### Calculated effective hole mass, mean nearest-neighbour distance and effective electron mass for crystals that contain zinc

Each row gives effective hole mass, mean nearest-neighbour distance and effective electron mass for one of 9 crystals that contain zinc. The numbers were calculated with PW91, using VASP.

| crystal | structure | hole mass (mₑ) | mean nearest-neighbour distance (Å) | electron mass (mₑ) |
|---|---|---|---|---|
| Zn6Te2Se3S | P3m1 | 0.21 | 2.483 | 0.08 |
| ZnSe | zinc blende | 0.22 | 2.483 | 0.09 |
| Mg2Zn4Se5S | P3m1 | 0.39 | 2.476 | 0.14 |
| Zn3TeSeS | P3m1 | 0.20 | 2.450 | 0.09 |
| Zn2CdHgS4 | P3m1 | 0.32 | 2.430 | 0.10 |
| MgZnO2 | P4/mmm | 0.77 | 2.143 | 0.23 |
| Zn2SiSnN4 | Pc | 0.52 | 1.900 | 0.18 |
| Zn4Si2GeSnN8 | P1 | 0.63 | 1.872 | 0.22 |
| K2ZnS2O6 | R-3m | 6.91 | 1.857 | 0.54 |

Zn4Si2GeSnN8 has a mean nearest-neighbour distance of 1.872 Å and K2ZnS2O6 one of 1.857 Å. Their effective electron mass values, 0.22 mₑ and 0.54 mₑ, lie well apart. Where the mean nearest-neighbour distance is larger, the effective electron mass is usually smaller. Compare Mg2Zn4Se5S (mean nearest-neighbour distance 2.476 Å, effective electron mass 0.14 mₑ) with Zn3TeSeS (mean nearest-neighbour distance 2.450 Å, effective electron mass 0.09 mₑ). Here the crystal with the larger mean nearest-neighbour distance has the larger effective electron mass.